Computed isotopically pure lattice thermal conductivity at 300 K, volume per atom and heat capacity at 300 K of crystals that contain arsenic

The table lists the isotopically pure lattice thermal conductivity at 300 K, volume per atom and heat capacity at 300 K of 9 crystals that contain arsenic, calculated with PBEsol in VASP 6.6.1. Unlike the other columns, the mean atomic mass follows from the formula alone.

| crystal | lattice thermal conductivity at 300 K, single isotopes (W/(m K)) | volume per atom (Å³) | mean atomic mass (u) | isobaric heat capacity at 300 K (J/(K·mol of atoms)) |
|---|---|---|---|---|
| B4As3N (P-43m) | 109 | 11.4 | 35 | 16.2 |
| Al3As2P (P3m1) | 48 | 22.1 | 44 | 21.7 |
| Ga2AsP (P-4m2) | 39 | 21.3 | 61 | 22.7 |
| In2AsP (I-42d) | 34 | 26.8 | 84 | 23.3 |
| AlGa2As3 (I-4m2) | 29 | 22.8 | 65 | 22.9 |
| AlInAs2 (R3m) | 20 | 25.5 | 73 | 23.1 |
| LiBeAs (P4/nmm) | 10 | 14.2 | 30 | 21.5 |
| Li2Zn2AsP (P-4m2) | 6 | 16.1 | 42 | 22.6 |
| K4ZnAs2 (R-3m) | 1 | 35.6 | 53 | 24.9 |

Of the crystals in the table, K4ZnAs2 has the highest heat capacity at 300 K, at 24.9 J/(K·mol of atoms), and B4As3N has the lowest heat capacity at 300 K, at 16.2 J/(K·mol of atoms). There is a positive tendency: where the volume per atom is larger, the heat capacity at 300 K is usually higher. Al3As2P is an exception to this: its volume per atom is larger than that of Ga2AsP (22.1 Å³ against 21.3 Å³), yet its heat capacity at 300 K is lower (21.7 J/(K·mol of atoms) against 22.7 J/(K·mol of atoms)).